**Mean nearest-neighbour distance and lattice parameter c of crystals of the NiAs type**

The table lists the mean nearest-neighbour distance and lattice parameter c of 12 crystals of the NiAs type, calculated with LDA in VASP.

```
crystal	mean nearest-neighbour distance (Å)	c (Å)
PdSi	2.48	5.3198
InN	2.33	5.5924
AlP	2.50	5.7306
PbS	2.94	7.2301
AlI	3.18	8.5802
GaP	2.54	6.0220
NbAs	2.61	6.9547
BaGe	3.36	9.6009
MoC	2.18	5.6623
LuSe	2.78	7.0122
LaI	3.24	9.3522
InI	3.36	8.5316
```

There is a tendency for the mean nearest-neighbour distance to be larger where the lattice parameter c is larger. A departure from this pattern appears for MoC and PdSi. The lattice parameter c is larger for MoC (5.6623 Å) than for PdSi (5.3198 Å), yet the mean nearest-neighbour distance is smaller for MoC (2.18 Å) than for PdSi (2.48 Å).